The table lists the change in volume per atom, distance to the site's neighbours and density of states near the Fermi level of 6 vanadium-doped crystals, calculated with PBEsol in the unnamed code.

| crystal | crystal structure | defect | change in volume (%) | mean distance to neighbours (Å) | DOS within 0.4 eV of the Fermi level (states/eV per atom) |
|---|---|---|---|---|---|
| TiAl3 | I4/mmm | V-doped, cell of 36 atoms | -0.8 | 2.784 | 0.44 |
| Au | fcc | V-doped, cell of 27 atoms | -0.4 | 2.851 | 0.42 |
| WSi2 | I4/mmm | V-doped, cell of 27 atoms | 0.8 | 2.619 | 0.31 |
| Au5Sn | R32 | V-doped, cell of 24 atoms | -1.8 | 2.855 | 0.42 |
| MoB2 | R-3m | V-doped, cell of 24 atoms | -1.1 | 2.293 | 0.31 |
| TaB2 | P6/mmm | V-doped, cell of 24 atoms | -1.6 | 2.384 | 0.32 |

The change in volume per atom is largest for V-doped WSi2, at 0.8 %, and smallest for V-doped Au5Sn, at -1.8 %. The values show no systematic dependence of the change in volume per atom on the density of states near the Fermi level.